# Calculated mean nearest-neighbour distance, density and formation energy of crystals that contain molybdenum

We calculated the mean nearest-neighbour distance, density and formation energy of 11 crystals that contain molybdenum. The calculations used PBEsol and were run in VASP. The mean atomic mass comes from the formula, not from the calculations.

| crystal | mean nearest-neighbour distance (Å) | density (g/cm³) | mean atomic mass (u) | formation energy (eV/atom) |
|---|---|---|---|---|
| Cr3MoO12 (I4mm) | 1.69 | 3.26 | 27.75 | −1.6201 |
| W3MoO12 (P4mm) | 1.83 | 6.25 | 52.47 | −2.1543 |
| RuWMoO8 (Cm) | 1.85 | 5.83 | 46.26 | −1.7711 |
| MoTeO6 (I4/m) | 1.89 | 5.07 | 39.94 | −1.4166 |
| CrMoN2 (R-3m) | 2.07 | 7.90 | 43.99 | −0.4403 |
| NaLiMo2O4 (C2/m) | 2.09 | 6.05 | 35.73 | −1.9334 |
| TiMo2N3 (P-6m2) | 2.14 | 8.04 | 46.96 | −0.9940 |
| Ni2MoSi3 (R3m) | 2.32 | 6.09 | 49.60 | −0.3070 |
| GaMo (P2_13) | 2.52 | 9.08 | 82.84 | 0.0343 |
| Ni2MoSn (Heusler) | 2.62 | 9.95 | 83.01 | 0.0612 |
| Mo3Ge (P6_3/mmc) | 2.70 | 10.00 | 90.12 | −0.0087 |

The highest density belongs to Mo3Ge, at 10.00 g/cm³. The lowest belongs to Cr3MoO12, at 3.26 g/cm³. Crystals with a higher density mostly have a higher mean atomic mass as well. CrMoN2 and Ni2MoSi3 break the tendency. With 7.90 g/cm³, CrMoN2 has a higher density than Ni2MoSi3, which has 6.09 g/cm³. Yet the mean atomic mass of CrMoN2, 43.99 u, is lower than that of Ni2MoSi3, 49.60 u. The lower density of Ni2MoSi3 comes from the room its atoms take up. Its volume per atom is 13.5 Å³, against 9.2 Å³ for CrMoN2. This outweighs the higher atomic mass of Ni2MoSi3. The 5 crystals that contain oxygen have a mean density of 5.29 g/cm³. The others have a mean of 8.51 g/cm³.